### Crystals that contain oxygen and their maximum atomic spin moment and formation energy

Listed here are 10 crystals that contain oxygen together with their maximum atomic spin moment and formation energy, each value having been calculated at the PBE+U level in VASP 6.6.1.

<table>
<tr><th>crystal</th><th>max. spin moment of an atom (μB)</th><th>formation energy (eV/atom)</th></tr>
<tr><td>Na2VP2O8 (P4bm)</td><td>1.1</td><td>-2.61</td></tr>
<tr><td>KV2MnO7 (P2/c)</td><td>3.9</td><td>-2.28</td></tr>
<tr><td>V4Cu2O11 (C2/m)</td><td>0.0</td><td>-1.98</td></tr>
<tr><td>Na3VMn2O8 (P-3m1)</td><td>3.0</td><td>-1.80</td></tr>
<tr><td>Mg7FeGe4O16 (P-1)</td><td>3.7</td><td>-2.62</td></tr>
<tr><td>Y3Mn2Bi3O14 (R-3m)</td><td>4.7</td><td>-2.38</td></tr>
<tr><td>VCr3Ni2O8 (Cm)</td><td>2.9</td><td>-2.07</td></tr>
<tr><td>KLaMnO4 (P4/nmm)</td><td>3.1</td><td>-2.60</td></tr>
<tr><td>NaCr3Al4O12 (R-3)</td><td>2.7</td><td>-2.60</td></tr>
<tr><td>Ba3ScMnO6 (C2/c)</td><td>3.8</td><td>-3.03</td></tr>
</table>

In these data the maximum atomic spin moment shows no consistent dependence on the formation energy. Na2VP2O8 and Mg7FeGe4O16 have nearly the same formation energy, -2.61 eV/atom and -2.62 eV/atom, yet their maximum atomic spin moments differ clearly, at 1.1 μB and 3.7 μB.